### Calculated density, mean nearest-neighbour distance, electronic permittivity and static permittivity of crystals of three elements

The table below gives the density, mean nearest-neighbour distance, electronic permittivity and static permittivity of 6 crystals of three elements, as calculated with PBE in VASP.

| crystal | structure | density (g/cm³) | mean nearest-neighbour distance (Å) | electronic relative permittivity | static relative permittivity |
|---|---|---|---|---|---|
| CeSiO4 | I4_1/amd | 4.94 | 1.7611 | 6.03 | 24 |
| Ba3CaF8 | Pm-3m | 4.50 | 2.5373 | 2.34 | 10 |
| TiSn3O8 | Immm | 6.06 | 2.0244 | 5.23 | 24 |
| CsAlO2 | Fd-3m | 4.61 | 2.1833 | 3.23 | 13 |
| MgAl2O4 | spinel | 3.47 | 1.9405 | 3.07 | 9 |
| Si7SnC8 | P3m1 | 3.82 | 1.9050 | 7.49 | 11 |

A tendency can be seen for the static permittivity to be higher where the density is higher. This does not hold for Ba3CaF8 and Si7SnC8. The density of Ba3CaF8 is higher (4.50 g/cm³ against 3.82 g/cm³), but its static permittivity is lower, at 10 against 11. Of all crystals listed, TiSn3O8 has the highest density, at 6.06 g/cm³, and MgAl2O4 the lowest, at 3.47 g/cm³.